## Table of density and volume per atom for crystals that contain nickel

The table lists the density and volume per atom of 9 crystals that contain nickel, as calculated with EAM in LAMMPS. Mean atomic masses are taken from the formulas and are not results of the calculations.

| crystal | structure | density (g/cm³) | volume per atom (Å³) | mean atomic mass (u) |
|---|---|---|---|---|
| AlNi | P3m1 | 5.7 | 12.5 | 42.84 |
| FeNi | Fmmm | 8.4 | 11.3 | 57.27 |
| Fe2CoNi | Pmma | 8.4 | 11.4 | 57.33 |
| FeNi4 | C2/m | 9.1 | 10.6 | 58.12 |
| Fe2Co2Ni7Cu | P-4m2 | 8.7 | 11.1 | 58.66 |
| CoNiCu2 | R-3m | 8.9 | 11.4 | 61.18 |
| Fe2Co3Ni3Pd | P31m | 9.0 | 11.7 | 63.44 |
| Ni4Pd | Immm | 9.6 | 11.8 | 68.24 |
| Ni7Au | P4/mmm | 10.9 | 11.6 | 75.98 |

Among the listed crystals, the density is highest for Ni7Au, at 10.9 g/cm³, and lowest for AlNi, at 5.7 g/cm³. When the crystals are compared by mean atomic mass, those with the higher values are mostly found to have a higher density too. An exception is found for CoNiCu2 and FeNi4: the mean atomic mass of CoNiCu2 is higher (61.18 u against 58.12 u), yet its density is lower (8.9 g/cm³ against 9.1 g/cm³). Densities follow from two quantities: the mean atomic mass in u and the volume per atom in Å³. The first is divided by the second, and the quotient times 1.6605 is the density in g/cm³.